The lattice parameter a and band gap of 9 crystals of space group P-43m that contain sulfur were obtained from r2SCAN calculations run in VASP 6.6.1, and the results are tabulated here.

```
crystal    a (Å)  band gap (eV)
ZnCu3S4   5.2215           0.00
Y4Sb2S3   6.7397           0.19
ZnCd3S4   5.7607           1.73
Zn3HgS4   5.5205           1.74
Rb4MoS4   6.6759           0.82
Cd4SeS3   5.9465           1.37
ZnHg3S4   5.7941           0.40
CaYCu3S4  5.8570           1.58
Au4SO     4.9802           1.36
```

No crystal in the table had a band gap above that of Zn3HgS4, which was 1.74 eV, or below that of ZnCu3S4, which was 0.00 eV. Within this table, no clear connection was found between the lattice parameter a of a crystal and its band gap. Although ZnHg3S4 and CaYCu3S4 were almost equal in lattice parameter a (5.7941 Å and 5.8570 Å), their band gap was not: 0.40 eV for ZnHg3S4 and 1.58 eV for CaYCu3S4.